### Comparing distance to the site's neighbours and change in volume per atom among strontium-doped crystals

For 11 strontium-doped crystals, the distance to the site's neighbours and change in volume per atom were computed with PBEsol. The program used was Quantum ESPRESSO 7.5. The table summarises the results.

| crystal | crystal structure | defect | mean distance to neighbours (Å) | change in volume (%) |
|---|---|---|---|---|
| NaLi2F3 | P2_1/m | Sr-doped, cell of 24 atoms | 2.3901 | 20.0 |
| KCoO2 | P4/nmm | Sr-doped, cell of 32 atoms | 2.5082 | -1.2 |
| Y3Sc2InN6 | P2/m | Sr-doped, cell of 24 atoms | 2.5195 | 3.9 |
| BaH2 | Pnma | Sr-doped, cell of 24 atoms | 2.6471 | -2.5 |
| Na2PdC2 | P-3m1 | Sr-doped, −1.2% biaxial strain in the (0001) plane, cell of 30 atoms | 2.6640 | 0.0 |
| Cs2ClF | R-3m | Sr-doped, −1.2% biaxial strain in the (0001) plane, cell of 28 atoms | 2.6812 | -1.4 |
| Ba2ZrHfO6 | Fm-3m | Sr-doped, cell of 40 atoms | 2.9141 | -0.5 |
| CaSi2 | R-3m | Sr-doped, cell of 24 atoms | 3.0959 | 1.4 |
| Na3CaYSe4 | P-43m | Sr-doped, cell of 36 atoms | 3.0963 | 3.0 |
| BaCu2S2 | I4/mmm | Sr-doped, cell of 25 atoms | 3.1717 | -1.1 |
| Na3Sb | P6_3/mmc | Sr-doped, cell of 24 atoms | 3.5031 | 3.5 |

The distance to the site's neighbours does not follow the change in volume per atom in any clear way here. Of the crystals in the table, Sr-doped NaLi2F3 has the largest change in volume per atom, 20.0 %, and Sr-doped BaH2 has the smallest, -2.5 %. If we separate the 4 crystals that contain sodium from the rest, we find an average change in volume per atom of 6.6 % for this group and -0.2 % for the remaining crystals.